The table lists the density of states near the Fermi level, maximum atomic spin moment and degree of spin polarisation near the Fermi level of 8 crystals of space group P-6m2 that contain sulfur, calculated with rVV10 in VASP 6.6.1. Mean atomic mass is determined by the formula and was not calculated.

| crystal | DOS within 0.2 eV of the Fermi level (states/eV per atom) | mean atomic mass (u) | max. spin moment of an atom (μB) | degree of spin polarisation (%) |
|---|---|---|---|---|
| FeSbSe2S2 | 0.574 | 66.6 | 1.99 | 32 |
| VFeSe2S2 | 0.626 | 54.8 | 1.72 | 29 |
| NbFeS4 | 0.707 | 46.2 | 1.64 | 23 |
| TaFeSe2S2 | 0.668 | 76.5 | 1.61 | 14 |
| NbVS4 | 0.598 | 45.3 | 0.90 | 22 |
| VCrS4 | 0.272 | 38.5 | 0.77 | 34 |
| ZrVTe2S2 | 0.898 | 76.9 | 0.69 | 31 |
| TiTeS | 0.761 | 69.2 | 0.14 | 23 |

No crystal in the table exceeds the density of states near the Fermi level of ZrVTe2S2, which is 0.898 states/eV per atom. None falls below that of VCrS4, which is 0.272 states/eV per atom. Where the mean atomic mass is higher, the density of states near the Fermi level is mostly higher too. FeSbSe2S2 and NbFeS4 depart from this. FeSbSe2S2 has the higher mean atomic mass (66.6 u against 46.2 u), yet its density of states near the Fermi level is lower (0.574 states/eV per atom against 0.707 states/eV per atom).

Not all of these crystals need be attainable in practice. Calculations of this type cannot decide that, and some exist only on paper.